Below are volume per atom and formation energy of 10 crystals of space group R-3m. We calculated them with VASP at the PBEsol level.

| crystal | volume per atom (Å³) | formation energy (eV/atom) |
|---|---|---|
| Sn2Pb3Se5 | 27.562 | -0.5016 |
| NiIr3Si8 | 14.734 | -0.5419 |
| AlPt | 14.674 | -0.7956 |
| AlCu2Pt | 13.259 | -0.1562 |
| YIn4N5 | 12.910 | -0.2700 |
| Mg4ZnSb | 23.747 | -0.1474 |
| Zr3Ta5C8 | 11.557 | -0.8062 |
| K6SeC | 43.154 | 0.2482 |
| Zr2AlN | 16.122 | -1.1738 |
| Cs2CdPbBr3Cl3 | 33.968 | -1.4632 |

The formation energy does not follow the volume per atom in any obvious way. The volume per atom ranges from 11.557 Å³ for Zr3Ta5C8 to 43.154 Å³ for K6SeC. The mean volume per atom is 14.685 Å³ for the 3 crystals that contain aluminium. It is 23.947 Å³ for all other entries.